Minimum direct gap, density and mean nearest-neighbour distance of crystals that contain arsenic from calculation

We calculated the minimum direct gap, density and mean nearest-neighbour distance of 19 crystals that contain arsenic with LDA in SIESTA 5.4.2, and the table collects the results.

| crystal | structure | minimum direct gap (eV) | density (g/cm³) | mean nearest-neighbour distance (Å) |
|---|---|---|---|---|
| Ca4As2O | I4/mmm | 1.341 | 3.6 | 2.52 |
| AlGa2As3 | Imm2 | 0.970 | 4.8 | 2.44 |
| Ca4AsI5 | I4/mmm | 1.869 | 3.9 | 2.95 |
| MgSiAsP | I2_12_12_1 | 1.163 | 3.0 | 2.35 |
| CaMg2BiAs | P3m1 | 0.612 | 4.9 | 2.79 |
| GaBAsP | R3m | 1.393 | 4.6 | 2.09 |
| ZnSiAs2 | I-42d | 1.137 | 4.8 | 2.37 |
| SiAs2O7 | P6_3/m | 3.031 | 3.9 | 1.71 |
| Ta2SbAsO8 | P1 | 2.438 | 7.7 | 1.92 |
| ZnSnAsP | I2_12_12_1 | 0.349 | 5.1 | 2.42 |
| Al2CuAsSe2 | I-4m2 | 0.805 | 4.5 | 2.40 |
| B5SbAs2P2 | R3m | 1.900 | 4.8 | 2.02 |
| B3SbAs2 | P3m1 | 1.776 | 5.6 | 2.09 |
| Ga3AsP2 | Imm2 | 1.409 | 4.6 | 2.36 |
| Ga4As3P | P-43m | 0.835 | 5.1 | 2.40 |
| Ba2BiAsO6 | Fm-3m | 2.233 | 7.6 | 2.13 |
| Ba4As2O | I4/mmm | 0.643 | 5.4 | 2.85 |
| CdSiAsP | I2_12_12_1 | 1.182 | 4.7 | 2.35 |
| ZnInAsTe | R3m | 0.256 | 5.7 | 2.52 |

A larger mean nearest-neighbour distance tends to go with a smaller minimum direct gap in this table. Ca4AsI5 and Al2CuAsSe2 go against this tendency: Ca4AsI5 has the larger mean nearest-neighbour distance (2.95 Å against 2.40 Å), yet its minimum direct gap, 1.869 eV, is larger than that of Al2CuAsSe2, 0.805 eV. A mean minimum direct gap of 0.581 eV holds for the 3 crystals that contain zinc, against 1.475 eV for the rest.